The following table covers 8 crystals that contain bismuth. It shows their calculated effective hole mass, band gap and volume per atom, obtained with rev-vdW-DF2 in VASP.

\begin{tabular}{lrrrr}
\hline
crystal & structure & hole mass (mₑ) & band gap (eV) & volume per atom (Å³) \\
\hline
GeBiSbTe4 & P2/m & 0.068 & 0.4 & 31.858 \\
BiSbTeSe2 & R3m & 0.152 & 0.3 & 29.784 \\
AgBiNCl & R3m & 0.601 & 0.7 & 19.533 \\
InBi3S6 & R3m & 0.706 & 0.7 & 25.169 \\
Bi5SbS9 & Cm & 0.464 & 0.5 & 25.898 \\
BiSbSeS2 & R3m & 0.354 & 0.3 & 26.046 \\
GaGe2BiS5 & P3m1 & 0.508 & 0.4 & 21.220 \\
ScBiSeO2 & Cmcm & 0.476 & 0.9 & 17.016 \\
\hline
\end{tabular}

For the volume per atom, the two ends of the range are GeBiSbTe4 and ScBiSeO2. GeBiSbTe4 sits at the top with 31.858 Å³, and ScBiSeO2 sits at the bottom with 17.016 Å³. Sorting the rows by volume per atom reveals a pattern. Crystals whose volume per atom is larger tend to have an effective hole mass that is smaller, though not in every case. InBi3S6 and ScBiSeO2 go against this tendency. InBi3S6 has the larger volume per atom of the two (25.169 Å³ and 17.016 Å³), but its effective hole mass of 0.706 mₑ is larger than that of ScBiSeO2, which is 0.476 mₑ. Averaged over the 4 crystals that contain antimony, the volume per atom is 28.396 Å³. Averaged over all other crystals, it is 20.735 Å³.